This report covers 11 crystals of space group P4/mmm that contain copper. Their basal-plane Drude plasma energy, elastic constant C11 and basal-plane product of resistivity and mean free path were obtained from PBEsol calculations carried out with VASP.

| crystal | basal-plane Drude plasma energy (eV) | C11 (GPa) | basal-plane product of resistivity and mean free path (×10⁻¹⁶ Ω m²) |
|---|---|---|---|
| Ga2InCu | 10.6 | 90.9 | 6.12 |
| Al3Cu2Rh | 6.2 | 155.7 | 10.74 |
| CuIr | 8.1 | 405.1 | 4.03 |
| AlCu2Mo3 | 5.9 | 347.1 | 7.64 |
| TiAl2Cu | 4.2 | 212.7 | 15.80 |
| CuIr2W | 7.8 | 532.2 | 5.15 |
| AlNi2Cu | 3.5 | 274.4 | 22.79 |
| Cu5Ag | 8.5 | 231.5 | 7.40 |
| Ta2AlCu | 5.5 | 320.5 | 8.12 |
| ZnNiCu2 | 6.5 | 221.1 | 9.53 |
| InCuPb2 | 7.8 | 65.0 | 9.78 |

The basal-plane Drude plasma energy spans the range from 3.5 eV for AlNi2Cu to 10.6 eV for Ga2InCu. Most crystals with a higher basal-plane Drude plasma energy show a smaller basal-plane product of resistivity and mean free path, but this holds as a tendency rather than a rule. An example that breaks the trend is InCuPb2, which has a higher basal-plane Drude plasma energy than AlCu2Mo3 (7.8 eV and 5.9 eV) but a basal-plane product of resistivity and mean free path that is larger (9.78 ×10⁻¹⁶ Ω m² and 7.64 ×10⁻¹⁶ Ω m²). The mean basal-plane Drude plasma energy is 5.1 eV among the 5 crystals that contain aluminium and 8.2 eV among the rest.